Crystals that contain phosphorus: basal-plane product of resistivity and mean free path and basal-plane Drude plasma energy

The table below lists the basal-plane product of resistivity and mean free path and basal-plane Drude plasma energy of 11 crystals that contain phosphorus, calculated with PBEsol in GPAW 26.7.0. From the formula alone follows the mean atomic mass, so this column is not a calculated result.

\begin{tabular}{lrrrr}
\hline
crystal & structure & basal-plane product of resistivity and mean free path (×10⁻¹⁶ Ω m²) & basal-plane Drude plasma energy (eV) & mean atomic mass (u) \\
\hline
ScP2 & P6/mmm & 6.3 & 8.5 & 36 \\
In2AsP & R-3m & 9.8 & 6.7 & 84 \\
ZnCu2P2 & I4/mmm & 9.2 & 6.6 & 51 \\
WP & WC type & 11.9 & 5.6 & 107 \\
LiCu2P2 & I4/mmm & 17.5 & 4.8 & 39 \\
TaNbMoP3 & P-6 & 15.3 & 3.7 & 77 \\
LaRu2P2 & I4/mmm & 19.6 & 3.7 & 81 \\
TaVMoP3 & P-6 & 15.0 & 3.4 & 70 \\
TaSiP & P4/nmm & 33.5 & 2.6 & 80 \\
TaReMoP3 & P-6 & 37.1 & 2.5 & 93 \\
Ta2AsP & P-6m2 & 70.1 & 1.7 & 117 \\
\hline
\end{tabular}

Where the basal-plane product of resistivity and mean free path is larger, the basal-plane Drude plasma energy is in most cases lower. For LiCu2P2 and TaVMoP3, the tendency is reversed. Although LiCu2P2 has the larger basal-plane product of resistivity and mean free path (17.5 ×10⁻¹⁶ Ω m² against 15.0 ×10⁻¹⁶ Ω m²), its basal-plane Drude plasma energy of 4.8 eV is higher than that of TaVMoP3, 3.4 eV. A mean basal-plane Drude plasma energy of 2.8 eV holds for the 5 crystals that contain tantalum, against 6.0 eV for all others.